## Effective hole mass, effective electron mass and band gap of crystals of three elements

Calculated data: effective hole mass, effective electron mass and band gap of 6 crystals of three elements. Method: r2SCAN. Program: Quantum ESPRESSO 7.5. Structures were relaxed with PBEsol before these calculations.

```
crystal	structure	hole mass (mₑ)	electron mass (mₑ)	band gap (eV)
KAg3Br4	Pm-3m	0.657	0.23	1.3
SrClF	P4/nmm	1.562	0.54	6.6
SrICl	half-Heusler	0.904	0.62	4.8
BaClF	P4/nmm	1.600	0.54	6.0
Ca3PF3	Pm-3m	0.513	0.65	2.7
RbK5Br6	C2/m	1.338	0.38	5.0
```

Band gap and effective hole mass tend to rise together. Where the band gap is larger, the effective hole mass is mostly larger. An example that breaks the trend is SrClF, whose band gap of 6.6 eV is larger than the 6.0 eV of BaClF, but whose effective hole mass of 1.562 mₑ is smaller than the 1.600 mₑ of BaClF. SrClF has the largest band gap in the table, 6.6 eV. KAg3Br4 has the smallest band gap, 1.3 eV. Crystals that contain chlorine number 3. On average their band gap is 5.8 eV. For the remaining crystals it is 3.0 eV.